Computed band gap, mean nearest-neighbour distance and effective hole mass of crystals that contain oxygen

For 6 crystals that contain oxygen, the band gap, mean nearest-neighbour distance and effective hole mass were calculated at the PBE+D3 level in Quantum ESPRESSO 7.5. The results are tabulated below.

| crystal | structure | band gap (eV) | mean nearest-neighbour distance (Å) | hole mass (mₑ) |
|---|---|---|---|---|
| HgO | Pnma | 1.33 | 2.035 | 1.3 |
| ZnSnO2 | P4mm | 1.49 | 2.077 | 1.2 |
| ZnPb3O4 | P4mm | 1.64 | 2.226 | 2.0 |
| BiPO4 | Cmcm | 3.81 | 1.697 | 0.8 |
| MgCO3 | R-3c | 5.04 | 1.459 | 3.3 |
| CaCO3 | R-3c | 5.08 | 1.511 | 2.6 |

In most cases, the crystals with the larger band gap showed the smaller mean nearest-neighbour distance. ZnPb3O4 and HgO went against this trend. ZnPb3O4 had the larger band gap of the two (1.64 eV against 1.33 eV), yet its mean nearest-neighbour distance was larger: 2.226 Å against 2.035 Å. The upper end of the mean nearest-neighbour distance range was 2.226 Å, for ZnPb3O4. The lower end was 1.459 Å, for MgCO3.

Band gaps from PBE+D3 tended to fall short of measured gaps.